The table gives the formation energy and band gap calculated for 8 crystals of space group Cm that contain oxygen. The calculations were performed with GPAW 26.7.0 at the PBEsol level.

| crystal | formation energy (eV/atom) | band gap (eV) |
|---|---|---|
| In3Cu5O4 | −0.415 | 0.000 |
| ZnGeO3 | −1.484 | 0.000 |
| HfSnPb4Sb2O13 | −1.760 | 1.372 |
| Mg2Zn3O5 | −1.928 | 1.501 |
| HfSn3O8 | −2.074 | 1.983 |
| MgTi2ZnO6 | −2.643 | 3.140 |
| Lu2TaAsO8 | −2.671 | 2.774 |
| Lu2HfSiO7 | −3.319 | 4.320 |

In most cases, the band gap is smaller where the formation energy is higher. An exception is found for MgTi2ZnO6 and Lu2TaAsO8. The formation energy of MgTi2ZnO6 is higher (−2.643 eV/atom against −2.671 eV/atom), yet its band gap is larger (3.140 eV against 2.774 eV). The lowest formation energy is obtained for Lu2HfSiO7, with −3.319 eV/atom, and the highest for In3Cu5O4, with −0.415 eV/atom.